Here are the calculated net spin moment per atom and density of states near the Fermi level for 8 films with (311) faces, obtained with PBEsol in VASP.

\begin{tabular}{lrrrr}
\hline
crystal & crystal structure & film & net moment per atom (μB) & DOS within 0.2 eV of the Fermi level (states/eV per atom) \\
\hline
AlNi3(311) & Cu3Au type & 6.4 Å & 0.158 & 1.1 \\
MnNi3(311) & Cu3Au type & 6.3 Å & 1.325 & 1.3 \\
Fe2Pd7(311) & – & 10 Å, Fe at the surface & 0.976 & 1.1 \\
FeNi3(311) & Cu3Au type & 6.3 Å & 1.216 & 1.1 \\
Co3Rh(311) & Cu3Au type & 5.4 Å & 1.589 & 1.4 \\
Ni(311) & fcc & 11.5 Å & 0.651 & 1.7 \\
Co2Pd7(311) & – & 10 Å, Co at the surface & 0.731 & 1.5 \\
Co(311) & fcc & 10.4 Å & 1.673 & 1.1 \\
\hline
\end{tabular}

Across these crystals, the net spin moment per atom says little about the density of states near the Fermi level.